## Drude plasma energy, formation energy, product of resistivity and mean free path and mean nearest-neighbour distance for crystals that contain titanium

The table below lists 11 crystals that contain titanium with their Drude plasma energy, formation energy, product of resistivity and mean free path and mean nearest-neighbour distance. All values were calculated with PBEsol in the unnamed plane-wave code.

\begin{tabular}{lrrrrr}
\hline
crystal & structure & Drude plasma energy (eV) & formation energy (eV/atom) & resistivity × mean free path (×10⁻¹⁶ Ω m²) & mean nearest-neighbour distance (Å) \\
\hline
TiWC & Cmmm & 4.553 & -0.432 & 10.9 & 2.0589 \\
Ti2AlN & R3m & 3.715 & -1.270 & 14.3 & 2.2474 \\
Ti3MoSi2 & Fmm2 & 3.426 & -0.693 & 13.1 & 2.5404 \\
TiAlRu2 & Heusler & 4.879 & -0.739 & 8.1 & 2.6091 \\
TiRu3 & I4/mmm & 6.162 & -0.152 & 6.0 & 2.6746 \\
Ti2CuAg & P3m1 & 2.431 & 0.075 & 19.2 & 2.6844 \\
TiTaIr2 & P4/mmm & 5.323 & -0.723 & 10.2 & 2.6846 \\
Ti2AlPt & I4/mmm & 5.367 & -0.710 & 7.0 & 2.7100 \\
TiTaGe2 & Pmmm & 5.554 & -0.264 & 9.3 & 2.7553 \\
TiAl & Pmma & 3.698 & -0.373 & 11.6 & 2.7702 \\
TiIn2Ag & P3m1 & 3.041 & 0.088 & 20.9 & 2.9092 \\
\hline
\end{tabular}

If you compare pairs of crystals, the one with the larger product of resistivity and mean free path mostly has the lower Drude plasma energy. An example that breaks the pattern: Ti2AlN (product of resistivity and mean free path 14.3 ×10⁻¹⁶ Ω m², Drude plasma energy 3.715 eV) and Ti3MoSi2 (product of resistivity and mean free path 13.1 ×10⁻¹⁶ Ω m², Drude plasma energy 3.426 eV). Although the product of resistivity and mean free path of Ti2AlN is larger, its Drude plasma energy is higher. The Drude plasma energy ranges from 2.431 eV for Ti2CuAg up to 6.162 eV for TiRu3.